I calculated the band gap, density and volume per atom for 10 crystals that contain zinc with AM05, using SIESTA, and list the results below.

```
crystal     structure  band gap (eV)  density (g/cm³)  volume per atom (Å³)
TiTaZnSi         Fmmm          0.000            9.073                14.746
Zn3Sn          I4/mmm          0.000            7.802                16.753
Zn3In          I4/mmm          0.000            7.882                16.378
LaZnSn           Ima2          0.000            7.147                25.016
ZnPbTe2           R3m          0.745            5.937                36.907
Zn5CdTe6         P31m          1.185            5.575                29.907
Mg3Zn5O8           Pm          1.432            4.573                11.978
Zn4Se3S         P-43m          1.568            4.951                22.240
Zn3Cd2S5          R3m          1.601            4.403                21.921
MgZn4Se2S3        R3m          1.661            4.103                21.853
```

I see a general tendency for the density to decrease as the band gap increases. The tendency does not hold for Zn4Se3S and Mg3Zn5O8. Although Zn4Se3S has the larger band gap, 1.568 eV compared with 1.432 eV, its density of 4.951 g/cm³ is higher than the 4.573 g/cm³ of Mg3Zn5O8.

I find the largest value of density for TiTaZnSi, 9.073 g/cm³, and the smallest for MgZn4Se2S3, 4.103 g/cm³. Among the 3 entries that contain sulfur, the density averages 4.486 g/cm³. The remaining crystals average 6.856 g/cm³.